**Crystals that contain phosphorus: band gap and formation energy**

Calculated quantities: band gap and formation energy. Set: 8 crystals that contain phosphorus. Method: vdW-DF3-opt2. Program: Quantum ESPRESSO 7.5. Mean atomic masses are obtained from the formulas, not from the calculations.

```
crystal,structure,band gap (eV),mean atomic mass (u),formation energy (eV/atom)
BP,NiAs type,0.000,20.9,0.735
BP,rock salt,0.000,20.9,0.599
ZnSiSbP,I2_12_12_1,0.405,61.5,-0.060
Ga2In4As3P3,P3m1,0.000,76.4,-0.213
Al4P3N,Pm-3m,0.000,26.9,-0.271
BP,wurtzite,1.008,20.9,-0.434
Al3Ga2InP6,P3m1,1.005,43.4,-0.466
Al3B3SbP2N3,P31m,0.573,28.3,-0.656
```

In general, where the formation energy is higher, the band gap is smaller. ZnSiSbP and Al4P3N deviate from this tendency. ZnSiSbP has the higher formation energy of the two (-0.060 eV/atom against -0.271 eV/atom), yet its band gap is larger than that of Al4P3N (0.405 eV against 0.000 eV).